The table below lists the band gap and density of 12 crystals that contain sulfur, which we calculate with r2SCAN+D3(BJ) in the unnamed plane-wave code. We take the mean atomic mass from the formula, not from the calculations.

```
crystal,structure,band gap (eV),density (g/cm³),mean atomic mass (u)
TaMo3S8,P-6m2,0.00,5.5,60
ReMoSeS3,Pm,0.00,6.9,76
TiSeS,P3m1,0.00,4.3,53
Nb2W2Se7S,P3m1,0.00,7.5,95
NiS2,CdI2 type,0.00,4.4,41
GeSeS,P2/m,0.19,4.8,61
Sb2As2Te3S3,C2/m,0.49,5.4,87
ZrTiS4,P-3m1,0.52,3.5,45
Ga8Se5S3,P3m1,1.60,4.6,66
H2C8SNF3,P-1,2.38,1.9,13
H12C11S,P-1,2.83,1.3,7
MgS,wurtzite,4.23,2.1,28
```

Most crystals that have a higher density show a smaller band gap. The tendency does not hold for Sb2As2Te3S3 and TiSeS. With 5.4 g/cm³ against 4.3 g/cm³, Sb2As2Te3S3 has the higher density, yet its band gap (0.49 eV) is larger than that of TiSeS (0.00 eV). The tendency also fails for GeSeS and NiS2. GeSeS reaches a higher density than NiS2, 4.8 g/cm³ against 4.4 g/cm³, and still ends up with a larger band gap: 0.19 eV compared with 0.00 eV.